Calculations with PBEsol in VASP gave the maximum atomic spin moment and outward shift of the neighbours listed here for 10 point defects in crystals that contain tin.

\begin{tabular}{lrrrr}
\hline
crystal & crystal structure & defect & max. spin moment of an atom (μB) & mean outward shift of neighbours (Å) \\
\hline
Si3Sn3N8 & C2 & Sn vacancy (site 2 of 2), cell of 27 atoms & 0.50 & -0.10 \\
Sn3Pb5Se8 & P2/m & Se vacancy (site 3 of 5), cell of 31 atoms & 0.01 & -0.09 \\
SnPbTe2 & R-3m & Te-on-Pb antisite, cell of 28 atoms & 0.00 & -0.08 \\
Ni3Sn & P6\_3/mmc & Ni-on-Sn antisite, cell of 24 atoms & 0.50 & -0.07 \\
CsRbSnBr6 & F-43m & Rb vacancy, cell of 35 atoms & 0.03 & 0.08 \\
Zn4SiSnO8 & I-4 & Zn vacancy, cell of 27 atoms & 0.26 & 0.10 \\
SiGe2SnO8 & Immm & Ge vacancy, cell of 35 atoms & 0.48 & 0.10 \\
HfSn3O8 & Cmmm & Sn vacancy (site 2 of 2), cell of 23 atoms & 0.60 & 0.14 \\
TiCd2SnO6 & R3 & Ti vacancy, cell of 39 atoms & 0.41 & 0.23 \\
Mg2SiSnN4 & C2 & Mg-on-Si antisite, cell of 32 atoms & 0.28 & 0.26 \\
\hline
\end{tabular}

The outward shift of the neighbours and the maximum atomic spin moment show no clear relation in this table. Splitting the table gives a mean outward shift of the neighbours of 0.14 Å for the 4 crystals that contain oxygen and 0.00 Å for all others. The Mg-on-Si antisite in Mg2SiSnN4 has the largest outward shift of the neighbours, 0.26 Å, while the Sn vacancy in Si3Sn3N8 has the smallest, -0.10 Å.